# Calculated change in volume per atom and distance to the site's neighbours of gold-doped crystals that contain carbon

We compute the change in volume per atom and distance to the site's neighbours of 7 gold-doped crystals that contain carbon with PBEsol, using VASP 6.6.1, and collect the results in the table below.

\begin{tabular}{lrrrr}
\hline
crystal & crystal structure & defect & change in volume (\%) & mean distance to neighbours (Å) \\
\hline
K2PtC2 & P-3m1 & Au-doped, cell of 30 atoms & 0.6 & 1.974 \\
Na2PdC2 & P-3m1 & Au-doped, cell of 30 atoms & 0.3 & 1.975 \\
Cs2PtC2 & P-3m1 & Au-doped, cell of 30 atoms & 0.9 & 1.976 \\
Y2MgC2 & P-6m2 & Au-doped, cell of 35 atoms & -0.5 & 2.103 \\
SiC & P6\_3mc & Au-doped, cell of 32 atoms & 2.4 & 2.118 \\
NiCO3 & R-3c & Au-doped, cell of 40 atoms & 3.9 & 2.259 \\
CoCuBC & Amm2 & Au-doped, cell of 32 atoms & 6.0 & 2.487 \\
\hline
\end{tabular}

- The change in volume per atom and the distance to the site's neighbours follow a common trend: where the change in volume per atom is larger, the distance to the site's neighbours is usually larger too.
- One exception is Au-doped K2PtC2: its change in volume per atom is larger than that of Au-doped Y2MgC2 (0.6 % against -0.5 %), yet its distance to the site's neighbours is smaller (1.974 Å against 2.103 Å).
- Of all entries, Au-doped CoCuBC shows the largest distance to the site's neighbours, at 2.487 Å, while Au-doped K2PtC2 shows the smallest distance to the site's neighbours, at 1.974 Å.